The table lists elastic constant C13, Poisson's ratio and elastic constant C11 for 17 crystals of space group P3m1. All values were calculated with PET-MAD-S 1.6 in UPET.

```
crystal	C13 (GPa)	Poisson's ratio	C11 (GPa)
HfCuN2	130.1	0.350	359
HfTa2SiC4	149.2	0.305	316
Si5Ge	40.1	0.238	164
Al4SbAs2P	31.8	0.264	116
Al2InAs3	33.8	0.275	114
Si4Ge5Sn3	29.6	0.261	111
Mg3Zn3Se2S4	39.5	0.326	96
In3SbP2	33.5	0.300	92
AlInBiAs	24.8	0.296	85
LiInS2	19.5	0.317	71
MgCuSe2	39.9	0.374	71
CdHg2Te2Se	27.3	0.380	61
MgCdTeSe	27.6	0.352	58
InAuSb2	47.6	0.437	58
Cd2HgTe3	27.0	0.392	54
HgGeBi2	26.5	0.406	53
Mg3Cd3Te5Se	26.6	0.359	53
```

Of these crystals, InAuSb2 has the highest Poisson's ratio, at 0.437. Si5Ge has the lowest Poisson's ratio, at 0.238. The Poisson's ratio and the elastic constant C11 tend to run opposite. A higher Poisson's ratio usually comes with a lower elastic constant C11. HfCuN2 and Si4Ge5Sn3 go against this. The Poisson's ratio of HfCuN2 is higher, 0.350 against 0.261. Yet its elastic constant C11 is higher, 359 GPa against 111 GPa. Crystals that contain silicon, 3 of them, have a mean Poisson's ratio of 0.268. The remaining ones have a mean of 0.345. For Poisson's ratio, HfCuN2 and MgCdTeSe are close, at 0.350 and 0.352. For elastic constant C11 they are far apart, at 359 GPa and 58 GPa.